Calculations with r2SCAN in the unnamed plane-wave code gave the distance to the site's neighbours and substitution energy of 15 point defects in crystals that contain arsenic. The table below shows the results.

| crystal | crystal structure | defect | mean distance to neighbours (Å) | substitution energy (eV) |
|---|---|---|---|---|
| In6As5P | P3m1 | C-doped, cell of 48 atoms | 2.24 | 3.49 |
| Al4Ga4As3P5 | Cm | Sn-doped, cell of 32 atoms | 2.58 | 2.68 |
| Nb4As3P | Cm | Sb-doped, cell of 48 atoms | 2.70 | 2.31 |
| AlGaAsN | Pmm2 | Si-doped, cell of 32 atoms | 2.47 | 1.60 |
| MgGeAs2 | I-42d | P-doped, cell of 32 atoms | 2.41 | 1.39 |
| GaInSbAs | Pmm2 | Si-doped, cell of 32 atoms | 2.54 | 1.33 |
| Zn2Sn2SbAs3 | C2 | Au-doped, cell of 32 atoms | 2.56 | 1.01 |
| Cu3AsS4 | Pmn2_1 | Ni-doped, cell of 32 atoms | 2.19 | 0.36 |
| Al3GaInAs5 | R3m | Zn-doped, cell of 40 atoms | 2.43 | 0.34 |
| Sr2As | I4/mmm | P-doped, cell of 30 atoms | 3.35 | 0.31 |
| Al2In5Sb3As4 | R3m | Ga-doped, cell of 42 atoms | 2.63 | 0.30 |
| Ga2InSbAs2 | Imm2 | Zn-doped, −1% biaxial strain in the (001) plane, cell of 30 atoms | 2.50 | 0.27 |
| BaPd2As2 | I4/mmm | Sr-doped, cell of 25 atoms | 3.47 | -0.02 |
| ZnSnAs2 | I-42d | Ga-doped, cell of 32 atoms | 2.47 | -0.07 |
| CdGeAs2 | I-42d | Ga-doped, cell of 32 atoms | 2.45 | -0.11 |

Of the crystals in the table, Sr-doped BaPd2As2 has the largest distance to the site's neighbours, at 3.47 Å. Ni-doped Cu3AsS4 has the smallest, at 2.19 Å. The substitution energy does not follow the distance to the site's neighbours in any clear way here. The distance to the site's neighbours of P-doped MgGeAs2 and Ga-doped CdGeAs2 is nearly the same (2.41 Å and 2.45 Å). Their substitution energy values, 1.39 eV and -0.11 eV, are clearly apart. The energies refer to neutral defects, with atoms exchanged with the pure elements.